## Table of distance to the site's neighbours, change in volume per atom and maximum gap near the Fermi level for phosphorus-doped crystals

All values in the table below are results of calculations with r2SCAN+D3(BJ) in VASP 6.6.1. They give the distance to the site's neighbours, change in volume per atom and maximum gap near the Fermi level of 11 phosphorus-doped crystals.

| crystal | crystal structure | defect | mean distance to neighbours (Å) | change in volume (%) | max. gap near the Fermi level (eV) |
|---|---|---|---|---|---|
| Ga2SeS | R3m | P-doped, cell of 28 atoms | 2.33 | -1.1 | 1.27 |
| Ga3InS4 | P3m1 | P-doped, cell of 32 atoms | 2.31 | -0.4 | 1.11 |
| W2SeS3 | Cm | P-doped, cell of 36 atoms | 2.42 | -0.8 | 0.94 |
| SnC | P6_3mc | P-doped, cell of 32 atoms | 2.47 | 3.5 | 0.69 |
| Ga3InTe2Se2 | P3m1 | P-doped, cell of 32 atoms | 2.37 | -1.6 | 0.64 |
| W2Se3S | P3m1 | P-doped, cell of 24 atoms | 2.41 | -0.6 | 0.63 |
| SnSe2 | CdI2 type | P-doped, cell of 27 atoms | 2.60 | -2.7 | 0.62 |
| Sn4Se5S3 | Pm | P-doped, cell of 24 atoms | 2.61 | -2.5 | 0.58 |
| WMoS4 | Pmma | P-doped, cell of 24 atoms | 2.41 | -0.8 | 0.57 |
| InTe | R3m | P-doped, cell of 28 atoms | 2.53 | -2.8 | 0.53 |
| HfPtSe2S2 | Pm | P-doped, cell of 24 atoms | 2.57 | -1.0 | 0.47 |

A larger distance to the site's neighbours goes, as a rule, with a smaller maximum gap near the Fermi level. An exception is P-doped SnC compared with P-doped WMoS4. Although P-doped SnC has the larger distance to the site's neighbours, 2.47 Å against 2.41 Å, its maximum gap near the Fermi level of 0.69 eV is larger than the 0.57 eV of P-doped WMoS4. Averaged over the 3 crystals that contain gallium, the distance to the site's neighbours is 2.34 Å, compared with 2.50 Å for the others. Of all crystals listed, P-doped Sn4Se5S3 has the largest distance to the site's neighbours (2.61 Å) and P-doped Ga3InS4 the smallest (2.31 Å).